### Band gaps of crystals of space group R3m that contain oxygen

The band gaps given here for 9 crystals of space group R3m that contain oxygen are results of PBE calculations carried out with the unnamed plane-wave code. The mean atomic mass column follows directly from the formula, not from the calculations.

```json
[
  {"crystal": "Ta2SiO3", "mean atomic mass (u)": 73.00, "band gap (eV)": 0.0},
  {"crystal": "CeO2", "mean atomic mass (u)": 57.37, "band gap (eV)": 1.9},
  {"crystal": "In3BiO3", "mean atomic mass (u)": 85.92, "band gap (eV)": 0.4},
  {"crystal": "CaO", "mean atomic mass (u)": 28.04, "band gap (eV)": 3.7},
  {"crystal": "In2Te2O", "mean atomic mass (u)": 100.17, "band gap (eV)": 0.3},
  {"crystal": "Hf4O7", "mean atomic mass (u)": 75.09, "band gap (eV)": 0.9},
  {"crystal": "HfSiO4", "mean atomic mass (u)": 45.10, "band gap (eV)": 3.4},
  {"crystal": "GaO2", "mean atomic mass (u)": 33.91, "band gap (eV)": 0.5},
  {"crystal": "H3ClO", "mean atomic mass (u)": 10.89, "band gap (eV)": 5.5}
]
```

H3ClO has the largest band gap of the table, 5.5 eV, and Ta2SiO3 the smallest, 0.0 eV. Where the band gap is larger, the mean atomic mass is usually lower. This does not hold for CeO2 and GaO2. The band gap of CeO2 is larger, 1.9 eV against 0.5 eV, while its mean atomic mass is higher, 57.37 u against 33.91 u.

Measured band gaps are usually larger than those calculated with PBE.